Calculated mean nearest-neighbour distance, formation energy and density of crystals that contain gold

For 10 crystals that contain gold, this entry gives mean nearest-neighbour distance, formation energy and density as obtained from PET-MAD-S 1.6 calculations in UPET. The mean atomic mass is not a calculated result. It follows from the chemical formula.

```
crystal,structure,mean nearest-neighbour distance (Å),formation energy (eV/atom),mean atomic mass (u),density (g/cm³)
AgAu3,Cu3Au type,2.925,-0.031,174.69,16.40
Au3Pd,Pmm2,2.846,-0.037,174.33,16.90
AuSn,Pnma,2.810,-0.065,157.84,11.78
AgAuI2,R3m,2.805,-0.215,139.66,6.67
GaAu,Pnma,2.610,-0.209,133.35,12.44
V4Au5,I4/mmm,2.639,0.043,132.07,13.90
InAg2Au,P4/mmm,2.916,-0.100,131.88,11.83
InCuAgAu,P4/mmm,2.778,-0.034,120.80,11.84
Au2SiP2,Cmcm,2.294,0.173,96.79,8.16
In4Ag3AuI4N4,C2,2.312,0.086,96.47,6.61
```

In this set the mean nearest-neighbour distance is largest for AgAu3 (2.925 Å) and smallest for Au2SiP2 (2.294 Å). The mean nearest-neighbour distance and the mean atomic mass mostly rise together in this table. Compared with AgAuI2, InAg2Au has a larger mean nearest-neighbour distance, 2.916 Å against 2.805 Å. Even so, its mean atomic mass of 131.88 u is lower than that of AgAuI2, 139.66 u. AgAu3 and InAg2Au have nearly the same mean nearest-neighbour distance, 2.925 Å and 2.916 Å, but clearly different mean atomic masses, 174.69 u and 131.88 u.